## Calculated electron affinity, mean nearest-neighbour distance, minimum direct gap and surface energy across films with (001) faces

We calculated the electron affinity, mean nearest-neighbour distance, minimum direct gap and surface energy of 11 films with (001) faces. The method was PBE, and the program was VASP. The results fill the table below.

| crystal | crystal structure | film | electron affinity (eV) | mean nearest-neighbour distance (Å) | minimum direct gap (eV) | surface energy (J/m²) |
|---|---|---|---|---|---|---|
| Al4GeO8(001) | C2/m | 15.2 Å | 4.686 | 1.80 | 1.9 | 1.4 |
| SnO2(001) | Pa-3 | 10.3 Å | 6.815 | 2.06 | 0.5 | 1.4 |
| ZrTiO4(001) | P2/c | 5.2 Å | 3.238 | 1.90 | 3.0 | 0.9 |
| CdSnO3(001) | C2/m | 21.6 Å | 6.309 | 2.08 | 0.9 | 0.8 |
| ZnP2(001) | P2_1/c | 11.2 Å | 4.797 | 2.23 | 0.3 | 0.7 |
| SrO(001) | rock salt | 13.0 Å | 1.162 | 2.54 | 2.4 | 0.5 |
| Ba2SnO4(001) | I4/mmm | 13.4 Å | 1.401 | 2.28 | 2.3 | 0.5 |
| GeSnO4(001) | I4_1/a | 10.9 Å | 6.740 | 1.88 | 1.1 | 0.4 |
| Pb3Se2S(001) | Immm | 13.0 Å | 3.733 | 2.87 | 1.0 | 0.3 |
| PbS(001) | rock salt | 11.8 Å | 3.156 | 2.75 | 1.3 | 0.2 |
| KSbS2(001) | C2/c | 5.9 Å | 3.368 | 2.62 | 1.5 | 0.1 |

ZrTiO4(001) has the largest minimum direct gap in the table, at 3.0 eV. ZnP2(001) has the smallest, at 0.3 eV. In most cases, the crystal with the larger minimum direct gap has the smaller electron affinity. Not every crystal fits. Al4GeO8(001) has a larger minimum direct gap than PbS(001), 1.9 eV against 1.3 eV. Yet its electron affinity is larger, 4.686 eV against 3.156 eV.